**A worked example: minimum optical phonon frequency and maximum zone-centre phonon frequency without LO shift in crystals of two elements**

Here we look at 10 crystals of two elements. For each one, the minimum optical phonon frequency and maximum zone-centre phonon frequency without LO shift were computed with PET-OMat-S, using UPET 0.3.1, and the results are collected in the table.

\begin{tabular}{lrrr}
\hline
crystal & structure & min. optical phonon at Γ (cm⁻¹) & max. phonon at Γ, no LO shift (cm⁻¹) \\
\hline
WB4 & Immm & 359.8 & 812 \\
Ni2Pt & I4/mmm & 133.5 & 254 \\
LuNi2 & cubic Laves & 108.4 & 283 \\
RuGe & P2\_13 & 107.1 & 287 \\
LaAl2 & cubic Laves & 100.7 & 316 \\
Si5Sn & I-4m2 & 86.9 & 470 \\
VGa2 & P6/mmm & 72.5 & 224 \\
Si7Pb3 & I-4m2 & 17.6 & 491 \\
Hf3Nb4 & Fmm2 & -49.9 & 167 \\
Ta3Si5 & Pmmm & -87.0 & 403 \\
\hline
\end{tabular}

The highest minimum optical phonon frequency belongs to WB4 (359.8 cm⁻¹), the lowest to Ta3Si5 (−87.0 cm⁻¹). Knowing the maximum zone-centre phonon frequency without LO shift of a crystal in this table tells you little about its minimum optical phonon frequency. Group the crystals by whether they contain silicon. The 3 that do have a mean minimum optical phonon frequency of 5.8 cm⁻¹, the others one of 118.9 cm⁻¹.

In the table of phonon frequencies, a negative value stands for an imaginary frequency. An imaginary frequency means that the structure is not stable in this form.